Collected below are the maximum atomic spin moments of 11 crystals that contain oxygen, obtained from r2SCAN+rVV10 calculations carried out with VASP 6.6.1. Relaxation of the crystal structures had been carried out with PBE before the present calculations. As for the mean atomic mass, it follows from the formula alone and is not a product of the calculations.

| crystal | structure | max. spin moment of an atom (μB) | mean atomic mass (u) |
|---|---|---|---|
| Li4CoCuO4 | P2/m | 2.15 | 21.42 |
| YTiAl2O6 | P4/mmm | 1.03 | 28.67 |
| LuTiAl2O6 | P4/mmm | 1.06 | 37.28 |
| CaRuO3 | I4/mcm | 1.46 | 37.83 |
| TiV2WO8 | C2/m | 1.62 | 38.47 |
| CoGeSnO4 | Pm | 2.61 | 44.90 |
| LaVO3 | Pnma | 1.80 | 47.57 |
| LaFeO3 | cubic perovskite | 3.58 | 48.55 |
| EuTiO3 | cubic perovskite | 6.45 | 49.56 |
| Ba2MnMoO6 | Fm-3m | 4.44 | 52.15 |
| Gd2O3 | P6/mmm | 6.76 | 72.50 |

A higher mean atomic mass generally goes along with a larger maximum atomic spin moment in this table. The tendency is not without exceptions. Thus CaRuO3 has a higher mean atomic mass than Li4CoCuO4 (37.83 u against 21.42 u), yet its maximum atomic spin moment is smaller: 1.46 μB compared with 2.15 μB.